### Results for crystals that contain oxygen: birefringence and formation energy

For 18 crystals that contain oxygen, we calculated the birefringence and formation energy with PBE, using VASP 6.6.1. The results are collected in the following table.

```
crystal                    birefringence, extraordinary less ordinary index  formation energy (eV/atom)
Na7LiO4 (P-43m)                                                      0.0000                      −1.256
LiNbO3 (R3c)                                                        −0.0634                      −2.616
Li6WO6 (R-3)                                                         0.0598                      −2.116
ZrSnPb2O6 (P4mm)                                                    −0.0636                      −1.947
CaSiO3 (R-3c)                                                       −0.0072                      −2.749
Li3SbO4 (P-43m)                                                      0.0000                      −1.458
Y2Ti2O7 (Fd-3m)                                                      0.0000                      −3.359
BaSrTi2O6 (P4mm)                                                    −0.1730                      −3.127
TiO2 (P3_221)                                                        0.0365                      −3.034
SnO2 (Fd-3m)                                                         0.0000                      −1.208
Sr2MgMoO6 (I4/m)                                                     0.0114                      −2.672
Mg2ZnO3 (P-3m1)                                                     −0.0181                      −2.252
TiO2 (fluorite)                                                      0.0000                      −2.771
LaCuO2 (R-3m)                                                       −0.1040                      −2.350
SiPbO3 (cubic perovskite)                                            0.0000                      −1.768
Ba2ZrHfO6 (Fm-3m)                                                    0.0000                      −3.338
Ba4SeO3 (Pm-3m)                                                      0.0000                      −2.159
ZrO2 (P4_2/mnm)                                                      0.1448                      −3.415
```

The highest birefringence in the table belongs to ZrO2, with 0.1448, and the lowest to BaSrTi2O6, with -0.1730. Knowing the formation energy of a crystal here does not tell you much about its birefringence. Y2Ti2O7 has a formation energy of −3.359 eV/atom and ZrO2 one of −3.415 eV/atom, nearly the same. The birefringence, however, comes out as 0.0000 for Y2Ti2O7 and 0.1448 for ZrO2.